Band gap and formation energy for crystals of space group Imm2

This table holds calculated band gap and formation energy for 8 crystals of space group Imm2. The calculations used SCAN as implemented in VASP 6.6.1.

| crystal | band gap (eV) | formation energy (eV/atom) |
|---|---|---|
| TiVP2 | 0.0 | -0.961 |
| TaMoN2 | 0.0 | -0.871 |
| Ga5SbAs2P2 | 0.7 | -0.325 |
| GaIn2SbP2 | 0.5 | -0.277 |
| GaIn2SbAs2 | 0.0 | -0.272 |
| In4BAsP4 | 0.3 | -0.085 |
| Si4Ge5Sn | 0.4 | 0.056 |
| Ge9Pb | 0.0 | 0.067 |

Sorting by the band gap gives no recognizable order in the formation energy.